Volume per atom and density of crystals that contain selenium

We begin with a table of 13 crystals that contain selenium and their volume per atom and density. The values come from calculations with PBE+D3(BJ), carried out in VASP 6.6.1. The column with the mean atomic mass is not calculated. Its values follow from the formula of each crystal.

```
crystal     structure  volume per atom (Å³)  mean atomic mass (u)  density (g/cm³)
Bi4TeSe2         C2/m                31.114                   160              8.6
Re2Mo2Se7S       P3m1                19.031                    96              8.4
Ta2Re2SeS7       P3m1                18.185                    86              7.9
ZrHf3Se8         C2/m                24.245                   105              7.2
Nb3VTe4Se4       P3m1                22.395                    96              7.1
BiSbSe3          R-3m                27.149                   114              6.9
ZrTaW2SeS7         Pm                19.006                    79              6.9
BiSb3Se6          R3m                26.688                   105              6.5
GaAgTeSe          R3m                24.831                    96              6.4
MoSnSe2S2        P3m1                20.739                    73              5.8
TiMo2Se3S3       P3m1                18.674                    64              5.7
Ga4Se3S            Cm                23.702                    68              4.8
SrSbSe3           R-3                31.560                    89              4.7
```

If we compare the mean atomic mass with the volume per atom, we see a general tendency for a higher mean atomic mass to come with a larger volume per atom. ZrHf3Se8 and SrSbSe3 are one example that goes against this tendency. ZrHf3Se8 has the higher mean atomic mass (105 u against 89 u), but its volume per atom is smaller: 24.245 Å³ against 31.560 Å³. The mean volume per atom is 19.889 Å³ for the 6 crystals that contain sulfur, and 26.855 Å³ for those that do not. Of all the crystals listed, SrSbSe3 has the largest volume per atom, at 31.560 Å³. The smallest volume per atom belongs to Ta2Re2SeS7, at 18.185 Å³.